## Films that contain platinum and their work function and surface energy

This table collects work function and surface energy for 7 films that contain platinum, each calculated with r2SCAN in GPAW 26.7.0.

| crystal | crystal structure | film | work function (eV) | surface energy (J/m²) |
|---|---|---|---|---|
| PtO2(001) | Pnnm | 6.3 Å | 5.74 | 2.5 |
| NiPtRu2(110) | Pmmm | 8.7 Å | 5.28 | 2.1 |
| TaPt3(100) | Pmmn | 6.8 Å | 5.08 | 1.9 |
| PdPtAs4(100) | P-1 | 4.2 Å | 4.80 | 0.9 |
| PdPtSi2(010) | Pmc2_1 | 12.0 Å | 4.79 | 2.0 |
| Al3NiPt(11-20) | P3m1 | 6.2 Å | 4.77 | 1.7 |
| MgAlPt2(001) | P2_1 | 10.0 Å | 3.99 | 1.2 |

At the top of the range in surface energy stands PtO2(001) with 2.5 J/m². At the bottom stands PdPtAs4(100) with 0.9 J/m². As a rule, the entries with a higher surface energy are also those with a larger work function. Al3NiPt(11-20) and PdPtAs4(100) go against this: Al3NiPt(11-20) has the higher surface energy of the two (1.7 J/m² against 0.9 J/m²), yet its work function is smaller, 4.77 eV against 4.80 eV.